Given: the band gap, density and mean nearest-neighbour distance of 18 crystals of space group P3m1 that contain oxygen, as calculated with r2SCAN in VASP. The formula alone fixes the mean atomic mass, so it is not a result of the calculations.

```
crystal	band gap (eV)	density (g/cm³)	mean nearest-neighbour distance (Å)	mean atomic mass (u)
HfSi3O8	5.052	2.757	1.6326	32.6
Zn4SiGeO8	2.580	5.307	1.8124	35.0
Mg4WSiO8	0.000	4.701	1.8488	31.2
K3NaTeSeO8	3.591	3.399	1.9765	33.9
Zn2CdO3	0.455	6.076	1.9966	48.5
MgCdO2	1.250	4.980	2.0225	42.2
Zn2CdSnO4	0.000	6.106	2.0750	53.2
MgCd3O4	0.519	5.758	2.1109	53.2
BaTiO3	2.383	5.616	2.1219	46.6
ScCdCuO3	0.000	6.311	2.1737	44.8
ZrHfSnO6	3.330	8.229	2.1848	53.8
La2YAlO6	3.335	5.885	2.2158	49.0
ScBiO3	1.925	7.543	2.2239	60.4
YScBi2O6	2.512	7.761	2.2634	64.8
SrCeO3	2.182	5.959	2.2942	55.1
La2Lu2Y2O9	4.049	7.393	2.3048	63.3
LaAgSO	0.314	5.544	2.4142	73.7
LaAgTeO	0.000	6.243	2.4609	97.6
```

As a tendency, the mean nearest-neighbour distance is larger where the mean atomic mass is higher. Zn2CdSnO4 and ScCdCuO3 go against it. Although the mean atomic mass of Zn2CdSnO4 (53.2 u) is higher than that of ScCdCuO3 (44.8 u), its mean nearest-neighbour distance (2.0750 Å) is smaller than the 2.1737 Å of ScCdCuO3. Of these, LaAgTeO has the largest mean nearest-neighbour distance (2.4609 Å) and HfSi3O8 the smallest mean nearest-neighbour distance (1.6326 Å).